Maximum zone-centre phonon frequency without LO shift and mean nearest-neighbour distance in a set of crystals that contain sulfur

Here we have calculated the maximum zone-centre phonon frequency without LO shift and mean nearest-neighbour distance for 8 crystals that contain sulfur, using optPBE-vdW as the method and VASP 6.6.1 as the program, and collected the results in a table.

| crystal | structure | max. phonon at Γ, no LO shift (cm⁻¹) | mean nearest-neighbour distance (Å) |
|---|---|---|---|
| Au2C2SN2O | Pm | 2200.2 | 1.464 |
| AlS | P6_3/mmc | 486.3 | 2.333 |
| Cu2HgGeS4 | I-42m | 341.1 | 2.345 |
| AlWS4 | Cmmm | 422.9 | 2.373 |
| Be2Hg3Se4S | I-4m2 | 486.0 | 2.483 |
| TaS2 | R3m | 385.6 | 2.493 |
| SnS2 | Fd-3m | 301.7 | 2.613 |
| PbS2 | Fd-3m | 255.5 | 2.728 |

If we sort the table by maximum zone-centre phonon frequency without LO shift, Au2C2SN2O comes out on top with 2200.2 cm⁻¹, and PbS2 sits at the bottom with 255.5 cm⁻¹. As a rule of thumb for this table, a higher maximum zone-centre phonon frequency without LO shift mostly comes with a smaller mean nearest-neighbour distance, even if not every pair of crystals follows it. An exception can be found in Be2Hg3Se4S and Cu2HgGeS4. With 486.0 cm⁻¹, Be2Hg3Se4S has a higher maximum zone-centre phonon frequency without LO shift than Cu2HgGeS4 with 341.1 cm⁻¹, yet its mean nearest-neighbour distance (2.483 Å) is larger than the mean nearest-neighbour distance of Cu2HgGeS4 (2.345 Å).